Survey of density of states near the Fermi level and work function across films that contain titanium

The table below gives the density of states near the Fermi level and work function of 17 films that contain titanium, calculated with PW91 in SIESTA 5.4.2. Each structure had already been relaxed with PBEsol, and these calculations were performed on the resulting geometries.

| crystal | crystal structure | film | DOS within 0.2 eV of the Fermi level (states/eV per atom) | work function (eV) |
|---|---|---|---|---|
| ZrTi2C(11-20) | P6_3/mmc | 7.6 Å | 0.94 | 2.776 |
| TiMnCo2(110) | – | 8 Å, Mn at the surface | 0.78 | 4.221 |
| ZrTiC(11-20) | R3m | 4.8 Å | 1.04 | 2.650 |
| TiCrSb2(10-10) | P-3m1 | 7.0 Å | 0.63 | 4.582 |
| TiSi(100) | Pnma | 12.9 Å | 0.51 | 2.684 |
| HfTi2(11-20) | P-6m2 | 4.7 Å | 1.82 | 3.159 |
| Ti6Al5Ga(001) | C2/m | 11.8 Å | 0.88 | 3.784 |
| TiN(110) | rock salt | 5.9 Å | 0.49 | 2.972 |
| Ti2CN(10-10) | R-3m | 4.3 Å | 0.54 | 3.653 |
| TiIrO4(010) | P2_1/c | 6.9 Å | 0.54 | 6.490 |
| TiAl2Ni2(0001) | – | 10 Å, Ti at the surface | 0.53 | 1.750 |
| TiCo(110) | – | 8 Å, Ti at the surface | 0.85 | 3.743 |
| ZrTiCo2(110) | – | 8 Å, Zr at the surface | 0.76 | 3.110 |
| TiGaNiRu(110) | P4mm | 8.7 Å | 0.50 | 4.307 |
| TiNb2(001) | – | 10 Å, Ti at the surface | 1.27 | 2.730 |
| ZrHf2Ti2N5(110) | I4/mmm | 8.8 Å | 0.44 | 2.007 |
| ZrTi4N5(001) | I4/m | 8.6 Å | 0.46 | 2.447 |

- Within this set, knowing the work function of a crystal says little about its density of states near the Fermi level.
- The highest density of states near the Fermi level in the table belongs to HfTi2(11-20) (1.82 states/eV per atom). The lowest density of states near the Fermi level belongs to ZrHf2Ti2N5(110) (0.44 states/eV per atom).
- The densities of states near the Fermi level of TiSi(100) and TiNb2(001), at 0.51 states/eV per atom and 1.27 states/eV per atom, are well apart, even though their work functions are nearly equal at 2.684 eV and 2.730 eV.
- Splitting the table, the 4 entries that contain nitrogen average 0.48 states/eV per atom in density of states near the Fermi level, compared with 0.85 states/eV per atom for the others.